The 9 crystals that contain chlorine in the table below were treated with PBE+D3(BJ) in VASP, and their calculated birefringence, volume per atom and static permittivity are listed.

| crystal | birefringence, extraordinary less ordinary index | volume per atom (Å³) | static relative permittivity |
|---|---|---|---|
| LuScCl2O2 (P4mm) | −0.16 | 15.99 | 38.73 |
| CdCl2 (fluorite) | 0.00 | 23.02 | 19.20 |
| AgCl (rock salt) | 0.00 | 20.86 | 11.81 |
| BiCl3 (P-31m) | −0.27 | 31.26 | 11.71 |
| CsCl (CsCl type) | 0.00 | 35.32 | 8.25 |
| Cs2CaH2Cl2 (P4/mmm) | −0.10 | 30.51 | 6.29 |
| ZnCl2 (P4_2/nmc) | −0.08 | 24.08 | 5.90 |
| CaCl2 (R-3m) | −0.07 | 27.17 | 5.53 |
| RbCl (rock salt) | 0.00 | 35.74 | 5.09 |

The data show no consistent trend linking the static permittivity to the birefringence.